Below are mean nearest-neighbour distance and surface energy of 10 films that contain antimony. All values were calculated with MACE-MPA-0 in MACE 0.3.16.

```
crystal,crystal structure,film,mean nearest-neighbour distance (Å),surface energy (J/m²)
La2SbTe3(100),P4/nmm,4.4 Å,3.1084,0.5
In3SbTe2(100),Immm,6.5 Å,2.9666,0.3
TiSb2(101),I4/mcm,10.8 Å,2.8230,0.8
CdSnSb2(11-20),R3m,4.7 Å,2.8163,0.3
CaZn2Sb2(11-20),P-3m1,9.0 Å,2.7979,0.5
HgGeSb2(11-20),R3m,9.0 Å,2.7061,0.2
PtSb2(001),Pa-3,9.8 Å,2.6789,0.6
GaInSbP(11-20),P3m1,8.4 Å,2.4771,0.4
Al3SbAsP(11-20),P3m1,8.2 Å,2.4287,0.5
Ga4BSb2As3(11-20),R3m,8.0 Å,2.4097,0.5
```

Here the mean nearest-neighbour distance says little about the surface energy. For HgGeSb2(11-20) and PtSb2(001) the mean nearest-neighbour distance is close, 2.7061 Å and 2.6789 Å, while the surface energy is clearly apart, 0.2 J/m² and 0.6 J/m².